Summary of volume per atom and band gap across crystals that contain sulfur

Entries: 13 crystals that contain sulfur. Columns: volume per atom and band gap, as calculated with LDA in Quantum ESPRESSO 7.5.

```
crystal             volume per atom (Å³)  band gap (eV)
CdZnS2 (P3m1)                       21.2           1.26
PdS2 (Pa-3)                         16.3           0.00
MoTeS (R3m)                         19.9           0.24
La4Te3S (Pm-3m)                     30.2           0.00
Zn3CdS4 (P-4m2)                     19.8           1.65
PtS2 (CdI2 type)                    16.5           0.00
Sn2Se3S (P3m1)                      23.7           0.30
ZrS (rock salt)                     16.9           0.00
Cd4HgSeS4 (I-4m2)                   24.5           0.43
Sr2ZrHfS2O4 (I4/m)                  16.3           2.56
Pt2TeSeS2 (P3m1)                    19.5           0.00
MgPbS2 (P-4m2)                      27.2           0.73
WTeS (R3m)                          20.1           0.41
```

This table shows no consistent relation between the volume per atom and the band gap.